The table that follows gives calculated values of formation energy and minimum direct gap for 7 crystals that contain carbon. All calculations were run in Quantum ESPRESSO with PBEsol.

| crystal | formation energy (eV/atom) | minimum direct gap (eV) |
|---|---|---|
| K2La2SiC3O12 (Pm) | −2.2687 | 3.379 |
| Na2MgC2O6 (R-3) | −1.9526 | 4.542 |
| Li2Mg2CS (P4mm) | −0.2973 | 1.315 |
| Si3C3N8 (P-6) | −0.2552 | 2.431 |
| Li2P2C (I4/mmm) | 0.0444 | 0.890 |
| SiC2N4 (I-42d) | 0.0891 | 2.730 |
| ScZnInC2 (P-4m2) | 0.5183 | 0.417 |

The table shows a general tendency for the minimum direct gap to decrease with increasing formation energy, even if individual crystals depart from it. The tendency is not without exceptions. Thus SiC2N4 has a higher formation energy than Li2Mg2CS (0.0891 eV/atom against −0.2973 eV/atom), yet its minimum direct gap is larger: 2.730 eV compared with 1.315 eV. The highest formation energy in the table, 0.5183 eV/atom, belongs to ScZnInC2, whereas K2La2SiC3O12 has the lowest, −2.2687 eV/atom.